### Elastic constant C33, transverse speed of sound and formation energy calculated for crystals that contain arsenic

The values in the table were obtained from PET-OMat-S+D3(BJ) calculations in UPET 0.3.1 and cover the elastic constant C33, transverse speed of sound and formation energy of 9 crystals that contain arsenic.

```
crystal            C33 (GPa)  transverse speed of sound (km/s)  formation energy (eV/atom)
Ga5Sb4As (I-4)         81.44                              2.38                     −0.1214
GaIn2As3 (I-4m2)       80.97                              2.25                     −0.1908
Al4Sb2AsP (I-42m)      97.77                              3.02                     −0.2314
Ga4InAs5 (I-4)         94.24                              2.51                     −0.2593
Al3In3As5P (P3m1)     122.56                              2.59                     −0.2719
Ga4InAs4P (I-4)        98.69                              2.67                     −0.2759
Al4As3P (R3m)         149.77                              3.46                     −0.4455
Mg2AsBr (R3m)          32.97                              1.82                     −0.7578
BaCa2AsP (P4mm)        43.14                              1.64                     −1.0021
```

Al4As3P gave the highest transverse speed of sound of all the crystals listed (3.46 km/s), and BaCa2AsP gave the lowest transverse speed of sound (1.64 km/s). On the whole, the transverse speed of sound was higher where the elastic constant C33 was higher, although the tendency was not strict. Al3In3As5P did not follow this tendency. Its elastic constant C33 was higher than that of Al4Sb2AsP (122.56 GPa against 97.77 GPa), yet its transverse speed of sound was lower, at 2.59 km/s against 3.02 km/s.